The density, longitudinal speed of sound, Poisson's ratio and elastic constant C12 of 13 crystals that contain yttrium were calculated with SevenNet-0, using SevenNet 0.13.0, and are collected in the table.

| crystal | density (g/cm³) | longitudinal speed of sound (km/s) | Poisson's ratio | C12 (GPa) |
|---|---|---|---|---|
| Lu2YAlO6 (R-3) | 7.378 | 5.551 | 0.2711 | 122.0 |
| LuYSc2O6 (R3) | 5.486 | 6.300 | 0.2758 | 114.3 |
| PrYO2F2 (R3m) | 5.688 | 5.768 | 0.3001 | 88.6 |
| YScAl2In2N6 (P3m1) | 5.971 | 6.759 | 0.3340 | 148.5 |
| La2YAlO6 (R-3) | 6.058 | 5.704 | 0.3356 | 104.5 |
| Ce2YO3 (P-3m1) | 7.677 | 5.682 | 0.3381 | 123.9 |
| YbYAl2O6 (P-3m1) | 5.660 | 6.143 | 0.3414 | 105.3 |
| YZnGaO4 (R3m) | 5.350 | 6.356 | 0.3446 | 112.7 |
| YScAl2As4 (I4/mmm) | 4.731 | 5.015 | 0.3521 | 47.7 |
| LaYAl2O6 (P-3m1) | 4.856 | 6.803 | 0.3548 | 130.5 |
| YInCd2O5 (P6_3/mmc) | 5.962 | 5.178 | 0.3730 | 105.1 |
| NaY3TeSeS3 (P-6) | 2.768 | 3.625 | 0.4217 | 36.6 |
| YAgTeO (R3m) | 6.800 | 2.793 | 0.4222 | 37.2 |

For the majority of entries, a higher elastic constant C12 is accompanied by a higher longitudinal speed of sound. The tendency does not hold for Lu2YAlO6 relative to PrYO2F2: with 122.0 GPa against 88.6 GPa, Lu2YAlO6 has the higher elastic constant C12, but its longitudinal speed of sound of 5.551 km/s is lower than that of PrYO2F2, 5.768 km/s. Likewise, Ce2YO3 has a higher elastic constant C12 than YbYAl2O6 (123.9 GPa and 105.3 GPa, respectively), while the longitudinal speed of sound of Ce2YO3 (5.682 km/s) is lower than that of YbYAl2O6 (6.143 km/s).